## Calculated transverse speed of sound and elastic constant C13 for crystals that contain phosphorus

I calculated the transverse speed of sound and elastic constant C13 of 13 crystals that contain phosphorus with MACE-MPA-0+D3(BJ). The program used was MACE. The results are collected in the table.

```
crystal     structure  transverse speed of sound (km/s)  C13 (GPa)
NbP            I4_1md                              4.23     178.38
Be2SiGeP4         I-4                              4.22      77.85
Al3AsP2          P3m1                              3.73      60.52
Al5InP6          P3m1                              3.70      50.51
Al4As2PN          I-4                              3.38      93.41
Ga3BP4            R3m                              3.27      56.48
Li2TaPO6           R3                              3.07      14.66
Al4SbAs2P        P3m1                              3.02      55.86
Ca3Ag3As2P      P-62m                              2.73      50.43
Ga4SbAs2P        P3m1                              2.55      41.45
In5AsP4         I-4m2                              2.34      58.90
In2AsP            R3m                              2.15      41.01
In4SbAs2P        P3m1                              1.93      34.00
```

The columns for transverse speed of sound and elastic constant C13 show a trend. The elastic constant C13 mostly increases as the transverse speed of sound increases. Comparing Li2TaPO6 and In5AsP4 shows an exception. The transverse speed of sound is higher for Li2TaPO6 (3.07 km/s) than for In5AsP4 (2.34 km/s). The elastic constant C13, however, is lower for Li2TaPO6 (14.66 GPa) than for In5AsP4 (58.90 GPa). The table spans values of the transverse speed of sound from 1.93 km/s to 4.23 km/s. The top value is found for NbP. The bottom value is found for In4SbAs2P.